For 13 films with (11-20) faces we computed the band gap and electron affinity with PBEsol in VASP, and the results are collected in the table. The crystal structures were relaxed beforehand with r2SCAN, a different method from the one used for these values.

```
crystal             crystal structure             film  band gap (eV)  electron affinity (eV)
Rb2PtC2(11-20)                  P-3m1            8.2 Å           0.52                   1.894
CsGeCl3(11-20)                    R3m           11.6 Å           2.69                   2.995
Si2GeSn(11-20)                   P3m1  4.1 Å, H-capped           2.41                   3.035
ScInN2(11-20)                    P3m1            7.1 Å           1.31                   3.307
CdSiSbN(11-20)                   P3m1            3.9 Å           1.64                   3.311
BaCd2P2(11-20)                  P-3m1            6.7 Å           0.50                   3.356
PbSbAsO6(11-20)                  P312            5.2 Å           2.96                   3.630
MgCdSe2(11-20)                    R3m            6.5 Å           1.98                   3.869
LiTaO3(11-20)                     R3c            7.8 Å           3.12                   3.924
Ge2SnTe2Se(11-20)                P3m1            4.2 Å           0.87                   3.953
AlGa2In2Sb5(11-20)                R3m            9.0 Å           0.70                   3.958
MgS2(11-20)                      R-3m           21.9 Å           0.98                   4.118
Cd3Hg2Se2S3(11-20)                R3m            8.6 Å           1.10                   4.579
```

Cd3Hg2Se2S3(11-20) has the largest electron affinity in the table, at 4.579 eV, and Rb2PtC2(11-20) has the smallest electron affinity, at 1.894 eV. In this table the electron affinity and the band gap show no clear relation to each other. For the 3 crystals that contain selenium, the electron affinity averages 4.134 eV, compared with 3.353 eV for all the others.